# Computed distance to the site's neighbours, change in volume per atom and substitution energy for arsenic-doped crystals

The table below lists the distance to the site's neighbours, change in volume per atom and substitution energy of 9 arsenic-doped crystals. I calculated all values with PBEsol in GPAW.

```json
[
  {"crystal": "Hf3Ge2", "crystal structure": "P4/mbm", "defect": "As-doped, cell of 30 atoms", "mean distance to neighbours (Å)": 2.767, "change in volume (%)": -0.1, "substitution energy (eV)": -0.50},
  {"crystal": "Si3Sn", "crystal structure": "P-4m2", "defect": "As-doped, cell of 32 atoms", "mean distance to neighbours (Å)": 2.442, "change in volume (%)": -1.7, "substitution energy (eV)": 0.14},
  {"crystal": "ZrSiS", "crystal structure": "P4/nmm", "defect": "As-doped, cell of 24 atoms", "mean distance to neighbours (Å)": 2.679, "change in volume (%)": 0.5, "substitution energy (eV)": 0.26},
  {"crystal": "Si5Ge", "crystal structure": "I-4m2", "defect": "As-doped, cell of 30 atoms", "mean distance to neighbours (Å)": 2.454, "change in volume (%)": 0.1, "substitution energy (eV)": 0.41},
  {"crystal": "SiGe", "crystal structure": "R3m", "defect": "As-doped, cell of 40 atoms", "mean distance to neighbours (Å)": 2.437, "change in volume (%)": -0.2, "substitution energy (eV)": 0.41},
  {"crystal": "SiGe3", "crystal structure": "P3m1", "defect": "As-doped, cell of 36 atoms", "mean distance to neighbours (Å)": 2.508, "change in volume (%)": 0.8, "substitution energy (eV)": 0.42},
  {"crystal": "Si7Ge9", "crystal structure": "P3m1", "defect": "As-doped, cell of 48 atoms", "mean distance to neighbours (Å)": 2.458, "change in volume (%)": 0.2, "substitution energy (eV)": 0.46},
  {"crystal": "HfTi3Si8", "crystal structure": "Amm2", "defect": "As-doped, cell of 36 atoms", "mean distance to neighbours (Å)": 2.540, "change in volume (%)": 0.6, "substitution energy (eV)": 0.66},
  {"crystal": "CdPbTeSe", "crystal structure": "R3m", "defect": "As-doped, cell of 28 atoms", "mean distance to neighbours (Å)": 2.883, "change in volume (%)": -0.8, "substitution energy (eV)": 1.22}
]
```

Sorting the crystals by substitution energy does not bring their distance to the site's neighbours into any recognisable order.

I treat the defects as neutral and take the pure elements as the source and sink of exchanged atoms.